**Ionisation energy and band gap of films with (10-10) faces**

Calculated with PBE+D3(BJ) in GPAW, the ionisation energy and band gap of 8 films with (10-10) faces are summarized in the following table. Prior to these calculations, all structures were relaxed with PBEsol.

| crystal | crystal structure | film | ionisation energy (eV) | band gap (eV) |
|---|---|---|---|---|
| MgSe(10-10) | wurtzite | 14.6 Å | 6.2 | 2.642 |
| ZnS(10-10) | wurtzite | 9.8 Å | 5.9 | 2.350 |
| LiGaS2(10-10) | P-3m1 | 9.2 Å | 6.2 | 1.633 |
| CdTe(10-10) | wurtzite | 15.9 Å | 5.2 | 1.183 |
| ZnTe(10-10) | P6_422 | 13.5 Å | 4.9 | 0.814 |
| HgTe(10-10) | P3_121 | 6.5 Å | 4.8 | 0.505 |
| GaSb(10-10) | wurtzite | 11.2 Å | 4.5 | 0.441 |
| BP(10-10) | wurtzite | 16.5 Å | 4.9 | 0.423 |

There is a clear tendency for the ionisation energy to be higher in crystals whose band gap is larger. Exceptions do occur. HgTe(10-10) has a larger band gap than BP(10-10) (0.505 eV against 0.423 eV), yet its ionisation energy is lower (4.8 eV against 4.9 eV).